# Table of density of states near the Fermi level and change in volume per atom for point defects in crystals that contain tungsten

This table holds density of states near the Fermi level and change in volume per atom for 9 point defects in crystals that contain tungsten, each obtained from PBEsol calculations run in the unnamed code.

| crystal | crystal structure | defect | DOS within 0.4 eV of the Fermi level (states/eV per atom) | change in volume (%) |
|---|---|---|---|---|
| Ta2W3Si8Ge2 | Fmm2 | 16.7% Ga | 0.26 | 0.04 |
| W3MoSi4Ge4 | I4mm | 25% In | 0.27 | 5.19 |
| TaW2Mo2C5 | P3m1 | 16.7% Mn | 0.28 | -1.43 |
| WSi2 | I4/mmm | 10% Cr | 0.31 | 0.99 |
| WMo | Pmm2 | Zr-doped, cell of 32 atoms | 0.52 | 0.74 |
| WMo2 | C2/m | 4.17% Pb | 0.55 | 1.17 |
| Ir3W | P6_3/mmc | Cr-doped, cell of 24 atoms | 0.61 | -0.92 |
| Rh3W | P6_3/mmc | Ni-doped, cell of 24 atoms | 0.71 | -0.80 |
| TiTaW2 | P2/m | 25% Bi | 0.79 | 6.01 |

The change in volume per atom is largest for TiTaW2 with 25% Bi at 6.01 % and smallest for TaW2Mo2C5 with 16.7% Mn at -1.43 %. In this set, change in volume per atom shows no clear dependence on density of states near the Fermi level.